Poisson's ratio, shear modulus and density across crystals of space group Pm

For 9 crystals of space group Pm I calculated the Poisson's ratio, shear modulus and density with PBE+D3(BJ), using the unnamed code, and collected the results in the table below.

| crystal | Poisson's ratio | shear modulus (GPa) | density (g/cm³) |
|---|---|---|---|
| TiPtSe2S2 | 0.240 | 29.0 | 6.627 |
| Mo4Te3Se5 | 0.196 | 39.1 | 7.472 |
| TiSnSe3S | 0.283 | 16.9 | 5.265 |
| ZnSnO2 | 0.340 | 16.9 | 5.433 |
| CrMoSO5 | 0.278 | 10.2 | 3.147 |
| La3YGe2I4 | 0.257 | 14.4 | 5.450 |
| GeSnSe2S2 | 0.254 | 21.9 | 5.102 |
| SiGe2SnSe4S4 | 0.258 | 22.3 | 4.779 |
| PtSnSe2S2 | 0.240 | 28.6 | 6.983 |

As a rough rule, crystals with a higher Poisson's ratio here tend to have a lower shear modulus, though not in every case. Compare ZnSnO2 with CrMoSO5. Although ZnSnO2 has the higher Poisson's ratio, 0.340 against 0.278, its shear modulus of 16.9 GPa is higher than that of CrMoSO5, 10.2 GPa.